Calculated values of maximum shift of a host atom and outward shift of the neighbours follow for 10 nitrogen vacancies in crystals that contain nitrogen. Method: MACE-MPA-0. Program: MACE.

| crystal | crystal structure | defect | max. shift of a host atom (Å) | mean outward shift of neighbours (Å) |
|---|---|---|---|---|
| Zr2HfN3 | Cmcm | N vacancy (next to 3 Hf and 3 Zr), cell of 23 atoms | 0.06 | 0.03 |
| MoN | P6_3/mmc | N vacancy, cell of 31 atoms | 0.09 | -0.07 |
| ZrSi3Ge2N8 | Pm | N vacancy (site 8 of 8), cell of 41 atoms | 0.16 | -0.03 |
| Al2Ga3InN6 | Pm | N vacancy (site 4 of 6), cell of 23 atoms | 0.16 | -0.06 |
| YSc2In2N5 | R3m | N vacancy (site 5 of 5), cell of 29 atoms | 0.17 | 0.04 |
| AlGa5N6 | Cm | N vacancy (site 1 of 6), cell of 35 atoms | 0.18 | -0.07 |
| YScIn2N4 | Pmm2 | N vacancy (site 3 of 4), cell of 31 atoms | 0.19 | 0.06 |
| SiGe3Sn2N8 | Cm | N vacancy (site 3 of 6), cell of 27 atoms | 0.29 | 0.08 |
| Ga2AsN | P3m1 | N vacancy (site 2 of 2), cell of 31 atoms | 0.30 | 0.01 |
| SiGeN2O | Cm | N vacancy (next to 1 Ge and 2 Si), cell of 29 atoms | 0.34 | -0.13 |

Of the crystals listed, the N vacancy in SiGeN2O has the largest maximum shift of a host atom (0.34 Å). The smallest belongs to the N vacancy in Zr2HfN3 (0.06 Å). The outward shift of the neighbours and the maximum shift of a host atom appear unrelated across this table.